# Crystals of space group I-42d, computed effective hole mass, effective electron mass, minimum direct gap and electronic permittivity

This entry records calculated effective hole mass, effective electron mass, minimum direct gap and electronic permittivity for 6 crystals of space group I-42d. All values were obtained with PBE as implemented in VASP.

\begin{tabular}{lrrrr}
\hline
crystal & hole mass (mₑ) & electron mass (mₑ) & minimum direct gap (eV) & electronic relative permittivity \\
\hline
MgSiP2 & 0.34 & 0.36 & 1.372 & 8.6 \\
Hf2GeN4 & 0.78 & 0.57 & 1.724 & 7.5 \\
LiInS2 & 0.61 & 0.31 & 2.167 & 5.0 \\
ZnBeSe2 & 0.33 & 0.17 & 2.409 & 6.6 \\
ZnBeO2 & 1.02 & 0.36 & 2.653 & 3.9 \\
ZnBeS2 & 0.46 & 0.40 & 3.223 & 5.6 \\
\hline
\end{tabular}

Of the crystals in the table, MgSiP2 has the highest electronic permittivity (8.6) and ZnBeO2 the lowest (3.9). On the whole, the minimum direct gap is smaller where the electronic permittivity is higher, though the tendency is not strict. ZnBeSe2 and LiInS2 run against this tendency. ZnBeSe2 has the higher electronic permittivity of the two (6.6 against 5.0), yet its minimum direct gap is larger (2.409 eV against 2.167 eV).